Crystals of space group Pmm2, Young's modulus, transverse speed of sound and minimum direct gap

I calculated the Young's modulus, transverse speed of sound and minimum direct gap of 7 crystals of space group Pmm2 with PBEsol, using VASP, and collected the results in the table below.

| crystal | Young's modulus (GPa) | transverse speed of sound (km/s) | minimum direct gap (eV) |
|---|---|---|---|
| BaZr2SnO6 | 168.8 | 3.3 | 3.0 |
| Si11Ge | 149.8 | 4.8 | 0.5 |
| Cs2TaNbO6 | 83.3 | 2.3 | 2.7 |
| NaZn2TlF6 | 72.6 | 2.2 | 4.3 |
| Al2In2Sb3P | 68.3 | 2.3 | 0.3 |
| Mg3HgSe2S2 | 43.1 | 2.0 | 1.4 |
| Cd4Te3S | 40.0 | 1.6 | 0.4 |

The Young's modulus ranges from 40.0 GPa for Cd4Te3S up to 168.8 GPa for BaZr2SnO6. I see a tendency for crystals with a higher transverse speed of sound to have a higher Young's modulus too, with some exceptions. Against this tendency, the Young's modulus of Si11Ge (149.8 GPa) is lower than that of BaZr2SnO6 (168.8 GPa), although Si11Ge has a higher transverse speed of sound (4.8 km/s against 3.3 km/s).